The surface energy and mean nearest-neighbour distance in this table rest on calculations with MACE-MPA-0 in MACE and cover 7 films that contain tellurium.

```
crystal          crystal structure    film  surface energy (J/m²)  mean nearest-neighbour distance (Å)
SmTe(10-10)              NiAs type   7.6 Å                    0.5                               3.1178
HgSbTe2(11-20)               P-6m2   7.7 Å                    0.0                               2.8568
HgCdTe2(11-20)                P3m1   7.0 Å                    0.1                               2.8184
NaSbTeSe(11-20)                R3m   6.3 Å                    0.4                               2.7924
Cd2HgTe2Se(100)              I-4m2   6.9 Å                    0.2                               2.7380
ZnTe(11-20)               wurtzite  10.9 Å                    0.2                               2.6420
ZnCuTeS(11-20)                 R3m   7.6 Å                    0.3                               2.3519
```

At 3.1178 Å, the mean nearest-neighbour distance of SmTe(10-10) is the largest in the table. The smallest mean nearest-neighbour distance belongs to ZnCuTeS(11-20), with 2.3519 Å. The surface energy and the mean nearest-neighbour distance show no clear relation in this table.